## Minimum direct gap and formation energy in a set of crystals that contain indium

The table below lists the minimum direct gap and formation energy of 13 crystals that contain indium, as calculated with PBE in Quantum ESPRESSO 7.5. The mean atomic mass is not a result of the calculations but follows directly from the chemical formula.

\begin{tabular}{lrrrr}
\hline
crystal & structure & mean atomic mass (u) & minimum direct gap (eV) & formation energy (eV/atom) \\
\hline
In6AsP5 & P3m1 & 76.56 & 0.16 & -0.23 \\
Al3In2Sb4As & Imm2 & 87.25 & 0.30 & -0.17 \\
In6AsP5 & R3 & 76.56 & 0.30 & -0.23 \\
ZnIn2O4 & R3m & 51.29 & 0.52 & -1.46 \\
HfInN2F & P-6m2 & 68.06 & 0.60 & -0.83 \\
YSc2InN4 & Pmm2 & 43.71 & 0.77 & -1.27 \\
Ga2InP3 & P3m1 & 57.86 & 0.78 & -0.33 \\
Y2ScInN4 & I-4m2 & 49.20 & 0.84 & -1.22 \\
Ga3InN4 & P-43m & 47.50 & 0.85 & -0.28 \\
Ga2InP3 & Imm2 & 57.86 & 1.02 & -0.35 \\
Y2Sc2InN5 & R3m & 45.26 & 1.24 & -1.35 \\
AlInS3 & R32 & 47.60 & 1.47 & -0.76 \\
ScAl2InN4 & I-4 & 33.72 & 2.67 & -1.03 \\
\hline
\end{tabular}

The extremes of the minimum direct gap in this set are ScAl2InN4, at 2.67 eV, and In6AsP5 (P3m1), at 0.16 eV, the former being the largest and the latter the smallest. As a rule, those crystals whose minimum direct gap is larger have a mean atomic mass that is lower. Not every pair follows the trend. Ga2InP3 (Imm2), whose minimum direct gap is larger than that of YSc2InN4 (1.02 eV versus 0.77 eV), has a mean atomic mass of 57.86 u, which is higher than the 43.71 u found for YSc2InN4. Those 3 crystals in the table that contain arsenic average 0.25 eV in minimum direct gap, while the others average 1.08 eV.